## Computed maximum zone-centre phonon frequency without LO shift, lattice thermal conductivity at 300 K and volume per atom for crystals of two elements

For 17 crystals of two elements, maximum zone-centre phonon frequency without LO shift, lattice thermal conductivity at 300 K and volume per atom were calculated with PET-OMAD-S, using UPET 0.3.1. The results are tabulated below.

```
crystal     structure  max. phonon at Γ, no LO shift (cm⁻¹)  lattice thermal conductivity at 300 K (W/(m K))  volume per atom (Å³)
BeO          P4_2/mnm                                   963                                              182                   7.1
SiO2           rutile                                   911                                               81                   7.9
GeO2           rutile                                   810                                               40                   9.4
ZrO2           P2_1/c                                   725                                                9                  11.6
SnO2           rutile                                   724                                               37                  12.2
Ga2O3            R-3c                                   665                                               14                   9.7
SiS2            I-42d                                   538                                                9                  21.8
ZnF2           rutile                                   502                                                7                  11.6
AlP          wurtzite                                   432                                               73                  20.5
Li2Se    antifluorite                                   343                                                9                  17.5
InP          P4_2/mnm                                   338                                               21                  26.8
OsAs2            Pnnm                                   313                                               24                  16.9
MgTe         wurtzite                                   259                                                8                  33.3
GaAs         wurtzite                                   254                                               27                  22.7
ZnO         rock salt                                   249                                                7                   9.7
CdSe         wurtzite                                   184                                                8                  28.2
CdTe      zinc blende                                   144                                                7                  34.3
```

The table shows a tendency for maximum zone-centre phonon frequency without LO shift to follow lattice thermal conductivity at 300 K. Crystals with a higher lattice thermal conductivity at 300 K mostly have a higher maximum zone-centre phonon frequency without LO shift. GaAs and ZnF2 break the pattern. Lattice thermal conductivity at 300 K: 27 W/(m K) for GaAs, 7 W/(m K) for ZnF2. Maximum zone-centre phonon frequency without LO shift: 254 cm⁻¹ for GaAs, 502 cm⁻¹ for ZnF2, so the maximum zone-centre phonon frequency without LO shift of GaAs is lower. Likewise, AlP does not follow the tendency when set against ZrO2. Its lattice thermal conductivity at 300 K is higher (73 W/(m K) compared with 9 W/(m K)), and still its maximum zone-centre phonon frequency without LO shift is lower (432 cm⁻¹ compared with 725 cm⁻¹). In the series SiO2 81 W/(m K), GeO2 40 W/(m K), SnO2 37 W/(m K), each step down the group gives a lower value of lattice thermal conductivity at 300 K.